Each row of the table corresponds to one of 13 crystals that contain antimony and gives its Debye temperature, shear modulus and volume per atom. The values were calculated with MACE-MPA-0 using MACE 0.3.16.

| crystal | elastic Debye temperature (K) | shear modulus (GPa) | volume per atom (Å³) |
|---|---|---|---|
| Cs5AuSb2 (R-3m) | 101.1 | 6 | 46.30 |
| Ag6SbPTe6 (R3m) | 108.7 | 6 | 29.28 |
| Sr3Sb4 (Fdd2) | 167.3 | 14 | 35.09 |
| SrHfZnCd3Sb4 (Pm) | 156.9 | 14 | 26.85 |
| GaIn3SbAs3 (Amm2) | 209.4 | 20 | 29.93 |
| AlIn3SbAs3 (R3m) | 224.3 | 22 | 29.53 |
| ZnSiSbP (I2_12_12_1) | 281.5 | 25 | 23.50 |
| Cr2BiSbO6 (R3) | 283.6 | 26 | 13.10 |
| Li2BiSbS4 (P4/mmm) | 319.4 | 33 | 21.00 |
| Al4SbAs2P (Pmm2) | 358.0 | 34 | 23.99 |
| B8Sb4AsP3 (I-4m2) | 418.9 | 49 | 15.20 |
| Ba2GaSbO6 (P4/mmm) | 465.1 | 77 | 13.88 |
| MgSb2O6 (Cmmm) | 559.3 | 84 | 11.79 |

The shear moduli and Debye temperatures in the table broadly rise together, so that a crystal with a higher shear modulus usually also has a higher Debye temperature. Averaged over the 3 crystals that contain oxygen, the shear modulus is 62 GPa. For the remaining crystals the mean is 22 GPa.